Crystals with the cubic perovskite structure that contain fluorine compared by shear modulus and lattice parameter a

The table lists the shear modulus and lattice parameter a of 12 crystals with the cubic perovskite structure that contain fluorine, calculated with PET-OMat-S in UPET 0.3.1.

```
crystal  shear modulus (GPa)  a (Å)
CsSnF3                 17.00  4.803
CsCaF3                 27.06  4.582
RbCaF3                 26.05  4.516
CaTlF3                 23.70  4.512
KCaF3                  25.18  4.480
KCdF3                  21.01  4.469
CsMnF3                 28.87  4.397
KPdF3                  21.54  4.299
KMnF3                  28.26  4.263
CsMgF3                 36.65  4.254
RbCuF3                 32.18  4.139
KNiF3                  39.34  4.068
```

Crystals with a larger lattice parameter a mostly have a lower shear modulus. CsCaF3 breaks the pattern relative to KCdF3. Its lattice parameter a is larger (4.582 Å against 4.469 Å), and still its shear modulus is higher (27.06 GPa against 21.01 GPa).